# Volume per atom and density calculated for crystals that contain fluorine

We calculated the volume per atom and density of 9 crystals that contain fluorine with PBE in the unnamed code. The table gives the values. No calculation was needed for the mean atomic mass, which followed from the formula. The volumes from PBE were probably slightly larger than measured ones, which made the densities slightly too low.

```
crystal            volume per atom (Å³)  mean atomic mass (u)  density (g/cm³)
Co3F (Cu3Au type)                  11.8                  48.9              6.9
OsF3 (ReO3 type)                   16.4                  61.8              6.3
VAsF (P4/nmm)                      13.9                  48.3              5.8
ScZrF4 (P4/mmm)                    12.6                  35.4              4.6
CrTlF4 (I4/mmm)                    24.4                  55.4              3.8
CuF3 (ReO3 type)                   13.6                  30.1              3.7
TaCl3F (C2/m)                      28.2                  61.3              3.6
CaSnF6 (R-3)                       19.2                  34.1              2.9
WCl4F2 (P1)                        33.0                  51.9              2.6
```

The largest volume per atom in the table was found for WCl4F2 (33.0 Å³), the smallest volume per atom for Co3F (11.8 Å³). The volume per atom and the density mostly ran in opposite directions: crystals with a larger volume per atom generally showed a lower density. Against this tendency, OsF3 had a larger volume per atom than ScZrF4 (16.4 Å³ against 12.6 Å³) but a density that was higher (6.3 g/cm³ against 4.6 g/cm³). Although OsF3 had the larger volume per atom, it was the denser of the two because its atoms were heavier on average, at 61.8 u against 35.4 u for ScZrF4.